# Maximum instantaneous d-shell moment and maximum lasting d-shell moment of crystals that contain iron: Calculated Values

The table lists the maximum instantaneous d-shell moment and maximum lasting d-shell moment of 7 crystals that contain iron, calculated with PBEsol+DMFT in w2dynamics. Structures come from a prior relaxation with r2SCAN+rVV10. DMFT describes the paramagnet at 600 K. The mean atomic mass column is derived from each formula rather than computed.

<table>
<tr><th>crystal</th><th>max. instantaneous moment of a d shell (μB)</th><th>mean atomic mass (u)</th><th>max. lasting moment of a d shell (μB)</th></tr>
<tr><td>ScFeO3 (P4mm)</td><td>4.665</td><td>30</td><td>4.6</td></tr>
<tr><td>Ga2Fe2O5 (P-3m1)</td><td>3.872</td><td>37</td><td>3.9</td></tr>
<tr><td>Ga2Fe2S5 (P-3m1)</td><td>3.809</td><td>46</td><td>3.8</td></tr>
<tr><td>LaFeO3 (P4mm)</td><td>4.608</td><td>49</td><td>4.6</td></tr>
<tr><td>BiFeO3 (P4mm)</td><td>4.694</td><td>63</td><td>4.7</td></tr>
<tr><td>Ga2Fe2Se5 (P-3m1)</td><td>3.833</td><td>72</td><td>3.8</td></tr>
<tr><td>Ga2Fe2Te5 (P-3m1)</td><td>3.879</td><td>99</td><td>3.8</td></tr>
</table>

- At 4.694 μB, the maximum instantaneous d-shell moment of BiFeO3 is the largest in the set, and at 3.809 μB, that of Ga2Fe2S5 is the smallest.
- The maximum instantaneous d-shell moment and the maximum lasting d-shell moment mostly rise together across the table.
- The tendency fails for Ga2Fe2Te5 and Ga2Fe2O5. Although Ga2Fe2Te5 has the larger maximum instantaneous d-shell moment, 3.879 μB against 3.872 μB, its maximum lasting d-shell moment of 3.8 μB is smaller than the 3.9 μB of Ga2Fe2O5.
- Down the group, the maximum instantaneous d-shell moment goes up and down: Ga2Fe2O5 3.872 μB, Ga2Fe2S5 3.809 μB, Ga2Fe2Se5 3.833 μB, Ga2Fe2Te5 3.879 μB.